### Table of band gaps for crystals that contain fluorine

The following table reports calculated band gaps for 19 crystals that contain fluorine. The calculations were made with r2SCAN, and the unnamed code was used throughout. The values of mean atomic mass are taken from the formula of each crystal and were not calculated.

| crystal | structure | mean atomic mass (u) | band gap (eV) |
|---|---|---|---|
| Sc4ZrF2 | P-3m1 | 44.1 | 0.00 |
| MnF | wurtzite | 37.0 | 0.00 |
| H4NF | F-43m | 6.2 | 0.00 |
| SnF4 | I4/mmm | 38.9 | 4.22 |
| TiOF2 | P4_2/mmc | 25.5 | 2.35 |
| BaMgSbF | P4/nmm | 75.6 | 1.57 |
| SeF4 | P2_12_12_1 | 31.0 | 4.84 |
| BaF2 | P6_3/mmc | 58.4 | 6.65 |
| Rb2LiScF6 | Fm-3m | 33.7 | 7.58 |
| TaF5 | C2/m | 46.0 | 6.35 |
| PbF4 | I4/mmm | 56.6 | 2.72 |
| SiF4 | I-43m | 20.8 | 11.68 |
| ZnF2 | anatase | 34.5 | 4.36 |
| CsBrF | I4/mmm | 77.3 | 2.88 |
| BaF2 | Pnma | 58.4 | 7.75 |
| TaO2F | P4_2/mmc | 58.0 | 2.57 |
| BaBrF | P4/nmm | 78.7 | 7.09 |
| LiF | zinc blende | 13.0 | 8.66 |
| FeF2 | rutile | 31.3 | 1.33 |

For the crystals listed, knowledge of the band gap gives little indication of the mean atomic mass.